## Table of change in volume per atom, maximum gap near the Fermi level and substitution energy for point defects in crystals that contain indium

The change in volume per atom, maximum gap near the Fermi level and substitution energy in this table come from PBE calculations in Quantum ESPRESSO and cover 11 point defects in crystals that contain indium.

```
crystal	crystal structure	defect	change in volume (%)	max. gap near the Fermi level (eV)	substitution energy (eV)
InHO2	Pmn2_1	P-doped, cell of 32 atoms	7.3	0.59	5.6
ScAl2InN4	Pm	Ge-doped, cell of 32 atoms	4.9	0.75	4.2
Sc3InN4	Fmmm	S-doped, cell of 32 atoms	3.2	0.82	1.2
ScGaIn2O6	R3	Cd-doped, cell of 40 atoms	2.4	1.95	3.6
AlInCu2O4	P-3m1	Zn-doped, cell of 32 atoms	2.2	0.62	3.8
Sc4InN5	C2/m	C-doped, cell of 30 atoms	0.8	0.58	3.5
Al3InO6	R3	Si-doped, cell of 40 atoms	0.5	3.24	3.1
InAgS2	I-42d	Zn-doped, cell of 32 atoms	-0.2	0.25	-0.3
YScInN3	Imm2	Ge-doped, cell of 30 atoms	-0.3	0.78	0.9
Ga3InN4	P-43m	Zn-doped, cell of 32 atoms	-1.8	0.96	0.9
GaInBi2O6	R3	Cd-doped, cell of 30 atoms	-2.1	1.97	0.5
```

Change in volume per atom ranges from -2.1 % for Cd-doped GaInBi2O6 up to 7.3 % for P-doped InHO2. Sorting by change in volume per atom puts the crystals roughly, but not exactly, in order of rising substitution energy.

One case against the trend: for S-doped Sc3InN4 the change in volume per atom is 3.2 % and the substitution energy is 1.2 eV, for Zn-doped AlInCu2O4 the change in volume per atom is 2.2 % and the substitution energy is 3.8 eV. The larger change in volume per atom here comes with the lower substitution energy. I also found Zn-doped InAgS2 and Zn-doped Ga3InN4 going against it. With -0.2 % against -1.8 %, Zn-doped InAgS2 has a larger change in volume per atom than Zn-doped Ga3InN4, while its substitution energy of -0.3 eV is lower than that of Zn-doped Ga3InN4, which is 0.9 eV. Of the entries, 3 contain gallium. Their mean change in volume per atom is -0.5 %, while the other crystals come to 2.3 %.

The defect energies assume neutral defects and atoms taken from or given to the pure elements.